The table below lists the change in volume per atom and distance to the site's neighbours of 12 point defects in crystals that contain phosphorus. All values were calculated with PBEsol in the unnamed plane-wave code.

```
crystal    crystal structure                                                                 defect  change in volume (%)  mean distance to neighbours (Å)
Al2GaAs2P                 Cm                                                               11.1% Te                 1.155                            2.662
Zn3P2               P4_2/nmc                                             Sb-doped, cell of 40 atoms                 2.218                            2.659
GaP              zinc blende                                                               6.25% Na                 2.029                            2.614
In3Sb2P                 P3m1                                                               12.5% Ge                -1.944                            2.605
In4AsP3                   Cm                                             Cd-doped, cell of 32 atoms                -0.285                            2.558
AlInP2                  P3m1                                             Hg-doped, cell of 36 atoms                 0.807                            2.532
Al2SbP                 P-4m2                                             Si-doped, cell of 32 atoms                -1.590                            2.420
BP                  wurtzite                                                               4.17% Sn                 3.716                            2.360
CuPN2                  I-42d                                                               12.5% Ge                18.655                            2.334
AlGaSbP                   Cm  Ni-doped, −1.5% biaxial strain in the (10-10) plane, cell of 36 atoms                -1.491                            2.293
MnNiP                  P-62m                                                               11.1% Cu                 0.368                            2.273
BaMg2P2O8                R-3                                                               12.5% As                 0.968                            1.700
```

In this table, the distance to the site's neighbours and the change in volume per atom show no clear relation to each other. The distance to the site's neighbours is largest for Al2GaAs2P with 11.1% Te (2.662 Å) and smallest for BaMg2P2O8 with 12.5% As (1.700 Å). The distance to the site's neighbours hardly distinguishes BP with 4.17% Sn (2.360 Å) from CuPN2 with 12.5% Ge (2.334 Å), but the change in volume per atom does: 3.716 % against 18.655 %.